# Calculated maximum zone-centre phonon frequency without LO shift and formation energy of crystals of space group P-4m2

SevenNet 0.13.0 was used with SevenNet-l3i5 to calculate the maximum zone-centre phonon frequency without LO shift and formation energy of the 9 crystals of space group P-4m2 tabulated below.

| crystal | max. phonon at Γ, no LO shift (cm⁻¹) | formation energy (eV/atom) |
|---|---|---|
| CaZn5O6 | 530.6 | −1.6343 |
| ScNbO4 | 628.2 | −2.8437 |
| TlNiSb2 | 235.4 | 0.1702 |
| TiNbO4 | 568.3 | −2.6171 |
| ZrHfNb2O8 | 594.5 | −2.8214 |
| LaNbO4 | 615.1 | −2.7637 |
| YNbO4 | 635.3 | −2.8483 |
| Fe3Pd3Pt2 | 212.7 | −0.0739 |
| Hf3NbO8 | 657.5 | −3.1872 |

The highest formation energy in the table belongs to TlNiSb2 (0.1702 eV/atom), and the lowest to Hf3NbO8 (−3.1872 eV/atom). In most cases, the entries with a higher formation energy are those with a lower maximum zone-centre phonon frequency without LO shift. One counter-example is TlNiSb2, whose formation energy of 0.1702 eV/atom is higher than the −0.0739 eV/atom of Fe3Pd3Pt2. Even so, its maximum zone-centre phonon frequency without LO shift is higher, at 235.4 cm⁻¹ compared with 212.7 cm⁻¹. The entries ScNbO4 −2.8437 eV/atom, YNbO4 −2.8483 eV/atom, LaNbO4 −2.7637 eV/atom differ in a single element, taken from successive rows of one group. The formation energy does not change in one direction throughout. Averaged over the 6 entries that contain niobium, the formation energy is −2.8469 eV/atom, compared with −0.5127 eV/atom for the rest.